Sheets that contain silicon: mean nearest-neighbour distance, work function and density of states near the Fermi level

This table covers 6 sheets that contain silicon. It shows mean nearest-neighbour distance, work function and density of states near the Fermi level. These were computed with PBEsol, using VASP 6.6.1.

```
crystal      mean nearest-neighbour distance (Å)  work function (eV)  DOS within 0.2 eV of the Fermi level (states/eV per atom)
V2SiO2                                     1.902               5.683                                                       0.89
Ta2SiS2                                    2.496               5.047                                                       0.35
Ta2SiSe2                                   2.547               4.758                                                       0.33
Ta2SiTe2                                   2.630               4.491                                                       0.28
TiSiTe                                     2.645               4.787                                                       0.41
SiSn2Te4Se2                                2.683               5.085                                                       0.34
```

- The highest density of states near the Fermi level in the table belongs to V2SiO2. The lowest belongs to Ta2SiTe2.
- As a rule, a higher density of states near the Fermi level comes with a larger work function. The rule is not strict.
- The tendency does not hold for TiSiTe and SiSn2Te4Se2. The density of states near the Fermi level is 0.41 states/eV per atom for TiSiTe and 0.34 states/eV per atom for SiSn2Te4Se2. The work function is 4.787 eV for TiSiTe and 5.085 eV for SiSn2Te4Se2, so smaller for TiSiTe.